For 15 gold-doped crystals, the substitution energy and density of states near the Fermi level were calculated with r2SCAN using VASP 6.6.1 and are given below.

```
crystal    crystal structure                      defect  substitution energy (eV)  DOS within 0.4 eV of the Fermi level (states/eV per atom)
Zr2Rh                 I4/mcm  Au-doped, cell of 24 atoms                       0.4                                                      1.180
Al3NiCuPt                R3m  Au-doped, cell of 24 atoms                      -0.1                                                      0.440
MoN                 P6_3/mmc  Au-doped, cell of 32 atoms                       5.5                                                      0.416
ScAg               CsCl type  Au-doped, cell of 32 atoms                      -1.3                                                      0.830
CaMg3                  Fm-3m  Au-doped, cell of 32 atoms                      -0.8                                                      0.475
Cu4Pd                   C2/m  Au-doped, cell of 30 atoms                       0.2                                                      0.299
Ni9Sn2Sb              P4/mmm  Au-doped, cell of 48 atoms                       0.9                                                      0.594
LaCu2Ge2              I4/mmm  Au-doped, cell of 25 atoms                      -0.1                                                      0.261
SrPd2Ge2              I4/mmm  Au-doped, cell of 25 atoms                       0.6                                                      0.494
ZrAg                  P4/nmm  Au-doped, cell of 32 atoms                      -1.0                                                      0.520
MoP2                  Cmc2_1  Au-doped, cell of 36 atoms                       4.1                                                      0.209
AgPt3             Cu3Au type  Au-doped, cell of 32 atoms                       0.2                                                      0.806
TiPd2                 I4/mmm  Au-doped, cell of 27 atoms                       0.0                                                      0.574
Sb                      R-3m  Au-doped, cell of 32 atoms                       0.6                                                      0.272
Al4Ag3                I4/mmm  Au-doped, cell of 35 atoms                      -0.2                                                      0.286
```

No clear link between the density of states near the Fermi level and the substitution energy is apparent in these data. The density of states near the Fermi level ranges from 0.209 states/eV per atom for Au-doped MoP2 to 1.180 states/eV per atom for Au-doped Zr2Rh.

All defects are treated as neutral. Their energies are given for atoms exchanged with the pure elements.